The minimum optical phonon frequency and transverse speed of sound of 8 crystals of space group I-4m2 that contain phosphorus have been calculated with PET-OMat-S, using UPET. The results are collected in the following table.

| crystal | min. optical phonon at Γ (cm⁻¹) | transverse speed of sound (km/s) |
|---|---|---|
| In2TlP3 | 44.73 | 2.269 |
| Ga2TlP3 | 50.09 | 2.626 |
| In3As2P | 51.30 | 2.328 |
| Al2TlP3 | 65.68 | 2.972 |
| AlGa2SbP2 | 65.80 | 3.021 |
| Al2InSbP2 | 67.95 | 2.942 |
| Ga2BP3 | 97.15 | 4.063 |
| Al3P2N | 127.41 | 4.817 |

- For Al3P2N a minimum optical phonon frequency of 127.41 cm⁻¹ was obtained, the highest in the set, and for In2TlP3 one of 44.73 cm⁻¹, the lowest.
- Where the transverse speed of sound is higher, the minimum optical phonon frequency is mostly higher too.
- Against the trend, a higher transverse speed of sound is found for Ga2TlP3 than for In3As2P (2.626 km/s and 2.328 km/s), whereas the minimum optical phonon frequency of Ga2TlP3 is lower: 50.09 cm⁻¹, compared with 51.30 cm⁻¹.
- The mean minimum optical phonon frequency is 53.50 cm⁻¹ for the 3 crystals that contain thallium and 81.92 cm⁻¹ for all others.